## A comparison of density of states near the Fermi level, density, net spin moment per atom and mean nearest-neighbour distance for crystals that contain nickel

For this report, the density of states near the Fermi level, density, net spin moment per atom and mean nearest-neighbour distance of 9 crystals that contain nickel were calculated with PBE using VASP, and the results are collected in the following table.

```
crystal     structure  DOS within 0.2 eV of the Fermi level (states/eV per atom)  density (g/cm³)  net moment per atom (μB)  mean nearest-neighbour distance (Å)
Lu2InNi2       P4/mbm                                                      0.629             10.1                     0.000                               2.7071
TiAl2Ni       Heusler                                                      1.032              4.7                     0.242                               2.6415
Mn2Al4NiAg       Pmmm                                                      0.391              5.8                     0.497                               2.5975
Ni2CuO3         P-3m1                                                      0.433              6.8                     0.499                               2.0781
NiPd             P3m1                                                      1.644             10.3                     0.522                               2.5650
CoNi2Pt          C2/m                                                      1.287             12.6                     0.862                               2.5301
Fe2Ni5Cu         Pmmm                                                      0.762              8.6                     1.114                               2.4934
FeNi3            Pmmm                                                      1.039              8.7                     1.135                               2.4878
MnCoNi2         F-43m                                                      1.442              8.3                     1.557                               2.4670
```

The two ends of the range of net spin moment per atom are MnCoNi2, with the largest net spin moment per atom of 1.557 μB, and Lu2InNi2, with the smallest net spin moment per atom of 0.000 μB. Crystals with a larger mean nearest-neighbour distance tend to have a smaller net spin moment per atom, although this is a general tendency and not a strict rule. When Fe2Ni5Cu and Ni2CuO3 are compared, the tendency is reversed: Fe2Ni5Cu has the larger mean nearest-neighbour distance, 2.4934 Å against 2.0781 Å, yet its net spin moment per atom is larger, 1.114 μB against 0.499 μB.

Volumes calculated with PBE are usually a little larger than measured ones, which makes the densities slightly too low.